Listed here are 10 films with (110) faces together with their minimum direct gap and electron affinity, as calculated in VASP at the HSE06 level. All structures used here had previously been relaxed with PBE.

| crystal | crystal structure | film | minimum direct gap (eV) | electron affinity (eV) |
|---|---|---|---|---|
| K6BrCl5(110) | P2/m | 11.8 Å | 4.5 | 1.7 |
| BeSiN2(110) | I-42d | 5.8 Å | 4.4 | 2.8 |
| CaSe(110) | rock salt | 4.2 Å | 3.3 | 2.2 |
| MgSnPb4S6(110) | P2/m | 7.2 Å | 2.1 | 3.5 |
| AlP(110) | zinc blende | 9.7 Å | 2.0 | 4.5 |
| ZnGeP2(110) | I-42d | 7.8 Å | 1.8 | 4.4 |
| CdO(110) | zinc blende | 10.9 Å | 1.5 | 5.1 |
| ZnO(110) | rock salt | 10.7 Å | 1.4 | 4.8 |
| Al2PN(110) | – | 8 Å, N at the surface | 1.4 | 4.1 |
| HfSiTe4(110) | Cmc2_1 | 7.6 Å | 0.9 | 4.2 |

In terms of minimum direct gap, K6BrCl5(110) comes top with 4.5 eV and HfSiTe4(110) bottom with 0.9 eV. Crystals with a larger minimum direct gap generally have a smaller electron affinity, though not without exception. AlP(110) does not follow this pattern: its minimum direct gap is larger than that of Al2PN(110) (2.0 eV against 1.4 eV), yet its electron affinity is larger (4.5 eV against 4.1 eV).